# Crystals of two elements: density of states near the Fermi level, formation energy and mean nearest-neighbour distance

For 10 crystals of two elements, the density of states near the Fermi level, formation energy and mean nearest-neighbour distance were calculated with r2SCAN+rVV10, using the unnamed plane-wave code, and the results are collected in the table. No calculation enters the mean atomic mass, which follows from the composition given by each formula.

| crystal | structure | mean atomic mass (u) | DOS within 0.2 eV of the Fermi level (states/eV per atom) | formation energy (eV/atom) | mean nearest-neighbour distance (Å) |
|---|---|---|---|---|---|
| InAg4 | P-6m2 | 109.26 | 0.2 | 0.0309 | 2.8927 |
| NiSn | Pnma | 88.70 | 0.3 | -0.1763 | 2.5090 |
| TaC | zinc blende | 96.48 | 0.3 | -0.2230 | 2.0799 |
| NbSi2 | P6_222 | 49.69 | 0.4 | -0.5629 | 2.5724 |
| NiSb2 | Pnnm | 100.74 | 0.4 | -0.2076 | 2.5283 |
| NiSe2 | CdI2 type | 72.21 | 0.4 | -0.3401 | 2.3818 |
| Ni3Si | Cu3Au type | 51.04 | 0.5 | -0.4503 | 2.4434 |
| CoRe3 | P6_3/mmc | 154.39 | 0.9 | -0.0119 | 2.6526 |
| Fe3Pt | Cu3Au type | 90.65 | 0.9 | -0.1468 | 2.6380 |
| ZrNi5 | F-43m | 64.11 | 1.0 | -0.2905 | 2.4574 |

The highest density of states near the Fermi level in this set belongs to ZrNi5 (1.0 states/eV per atom) and the lowest to InAg4 (0.2 states/eV per atom). Between the mean atomic mass and the density of states near the Fermi level, no consistent trend can be seen here.